Computed defect formation energy, maximum shift of a host atom and outward shift of the neighbours of some point defects in crystals that contain arsenic

Using MACE, the defect formation energy, maximum shift of a host atom and outward shift of the neighbours of 12 point defects in crystals that contain arsenic were calculated with MACE-MPA-0. The results are set out in the table below.

```
crystal      crystal structure                                                       defect  defect formation energy (eV)  max. shift of a host atom (Å)  mean outward shift of neighbours (Å)
Ga4AsP3                   Amm2                    P vacancy (site 1 of 2), cell of 31 atoms                          2.60                            0.7                                 -0.38
Al3In3SbAs5                 Cm                   Al vacancy (site 2 of 3), cell of 35 atoms                          1.86                            0.4                                 -0.26
Ga5InAs6                  Pmm2                   Ga vacancy (site 1 of 3), cell of 23 atoms                          2.38                            0.2                                 -0.22
Al4As3P                   Amm2          Al vacancy (next to 3 As and 1 P), cell of 63 atoms                          3.43                            0.3                                 -0.22
Al2GaAs2P                 Imm2                                 Ga vacancy, cell of 29 atoms                          3.30                            0.4                                 -0.21
Sb2AsS2                   C2/m                                 As vacancy, cell of 29 atoms                          0.94                            1.1                                 -0.14
Ga4Sb2AsP                 P3m1            As-on-Sb antisite (site 2 of 2), cell of 32 atoms                         -0.43                            0.2                                 -0.12
Na2MnCoAs2               P-4m2                                 Co vacancy, cell of 23 atoms                          0.85                            0.1                                 -0.02
AlInAs2                   Ima2  Al-on-As antisite (next to 1 Al and 3 In), cell of 32 atoms                          1.93                            0.1                                  0.01
AlGaSbAs                   R3m                          Ga-on-Al antisite, cell of 28 atoms                          0.21                            0.0                                  0.02
Al2AsP                    R-3m                           Al-on-P antisite, cell of 52 atoms                          1.70                            0.2                                  0.21
In2BAsP2                 I-4m2                           As-on-B antisite, cell of 30 atoms                         -1.08                            0.5                                  0.44
```

There is a tendency for defect formation energy and outward shift of the neighbours to run in opposite directions: a higher defect formation energy generally comes with a smaller outward shift of the neighbours. The tendency has exceptions. One is the Al-on-P antisite in Al2AsP, which has a higher defect formation energy than the As-on-Sb antisite in Ga4Sb2AsP (1.70 eV against -0.43 eV) but an outward shift of the neighbours of 0.21 Å, larger than the -0.12 Å of the As-on-Sb antisite in Ga4Sb2AsP. The 4 crystals that contain antimony have a mean defect formation energy of 0.65 eV, the others one of 1.89 eV. The defect formation energy ranges from -1.08 eV for the As-on-B antisite in In2BAsP2 to 3.43 eV for the Al vacancy in Al4As3P.